Below are 7 sheets that contain tin with their electron affinity, energy above the bulk and mean nearest-neighbour distance. All values were calculated with r2SCAN+D3(BJ) in VASP.

| crystal | form | electron affinity (eV) | energy above the bulk (J/m²) | mean nearest-neighbour distance (Å) |
|---|---|---|---|---|
| BaSnF4 | single layer | 1.343 | 0.29 | 2.323 |
| SnO | 4 layers | 3.942 | 0.51 | 2.214 |
| Sn3Se2S4 | 2 layers | 5.181 | 0.29 | 2.594 |
| Sn3Se4S2 | 2 layers | 5.226 | 0.30 | 2.633 |
| SnPbI6 | single layer | 5.335 | 0.18 | 2.933 |
| GeSnSe2S2 | single layer | 5.577 | 0.28 | 2.513 |
| SnF4 | 2 layers | 6.776 | 0.49 | 1.950 |

There is a general tendency for the mean nearest-neighbour distance to be smaller where the energy above the bulk is higher. Take Sn3Se4S2 and GeSnSe2S2, which do not fit: the energy above the bulk of Sn3Se4S2 is higher (0.30 J/m², against 0.28 J/m² for GeSnSe2S2), whilst its mean nearest-neighbour distance is larger (2.633 Å, against 2.513 Å). Of all the crystals here, SnO has the highest energy above the bulk (0.51 J/m²) and SnPbI6 the lowest (0.18 J/m²).